For 13 point defects in crystals that contain iron, maximum atomic spin moment and density of states near the Fermi level were calculated with r2SCAN, using VASP. The results are collected below.

```
crystal    crystal structure                                    defect  max. spin moment of an atom (μB)  DOS within 0.4 eV of the Fermi level (states/eV per atom)
Al3Fe2                I4/mmm       Al-on-Fe antisite, cell of 25 atoms                              0.73                                                      0.458
InFeO3                   R3c                                  12.5% Cd                              4.13                                                      0.152
Fe2Co3Pt3              P-4m2                                    25% Cu                              3.27                                                      0.609
Fe6Si                   R-3m  far pair of Ru dopants, cell of 28 atoms                              2.70                                                      0.618
ZrFe2            cubic Laves              Zr vacancy, cell of 23 atoms                              2.51                                                      0.639
FeNi                  P4/mmm          O interstitial, cell of 33 atoms                              2.93                                                      0.612
Fe9Co7                 Pm-3m                                  11.1% Mn                              3.15                                                      0.391
FeNi3             Cu3Au type                Re-doped, cell of 32 atoms                              3.24                                                      0.691
Fe6Ge2B                P-62m                Sb-doped, cell of 27 atoms                              2.54                                                      0.471
FePd3             Cu3Au type                Zn-doped, cell of 32 atoms                              3.50                                                      0.728
Fe                       fcc                Au-doped, cell of 27 atoms                              2.91                                                      0.885
MnFeNi                  P3m1                                  11.1% Co                              3.50                                                      0.660
AlFe2Mo               I4/mmm              Al vacancy, cell of 31 atoms                              2.42                                                      0.567
```

Across these crystals, the maximum atomic spin moment varies without a clear dependence on the density of states near the Fermi level. The highest density of states near the Fermi level belongs to Au-doped Fe with 0.885 states/eV per atom, the lowest density of states near the Fermi level to InFeO3 with 12.5% Cd with 0.152 states/eV per atom.